Films that contain tantalum and their work function and density of states near the Fermi level

Calculations with PBE, run in CP2K 2026.2, provide the work function and density of states near the Fermi level of the 12 films that contain tantalum listed below. The atomic positions and cell shapes had been optimized beforehand with PBEsol.

```
crystal,crystal structure,film,work function (eV),DOS within 0.2 eV of the Fermi level (states/eV per atom)
TaNbC(11-20),–,"9 Å, Ta at the surface",3.512,0.58
TaGe2(0001),P6_222,13.5 Å,4.496,0.63
TiTaVC3(110),I4mm,6.5 Å,3.780,0.34
TaNbN2(11-20),P-6m2,8.9 Å,4.026,0.36
TaNb(010),–,"14 Å, Nb at the surface",4.763,1.29
TaMo(110),CsCl type,9.0 Å,4.624,0.80
TaInSe2(11-20),P-6m2,8.5 Å,4.273,0.53
TaSiGe(0001),P3_212,6.7 Å,4.434,0.73
Ti3TaAl6Ni2(100),P2/m,20.2 Å,4.660,0.72
Ta2Co3Si4(111),–,"9 Å, Ta at the surface",3.608,0.49
HfTa2Si6(001),C222,13.3 Å,4.259,0.44
TaNiSi(110),half-Heusler,4.0 Å,4.517,1.44
```

As a rule, those crystals whose work function is larger also have a density of states near the Fermi level that is higher. Not every crystal fits. TaNbN2(11-20) has a larger work function than TaNbC(11-20) (4.026 eV against 3.512 eV), but a lower density of states near the Fermi level (0.36 states/eV per atom against 0.58 states/eV per atom). Among the crystals in the table, TaNb(010) has the largest work function, at 4.763 eV, while TaNbC(11-20) has the smallest, at 3.512 eV. For TaGe2(0001) the work function is 4.496 eV and for TaNiSi(110) it is 4.517 eV, nearly the same value, but the density of states near the Fermi level is 0.63 states/eV per atom for the former and 1.44 states/eV per atom for the latter.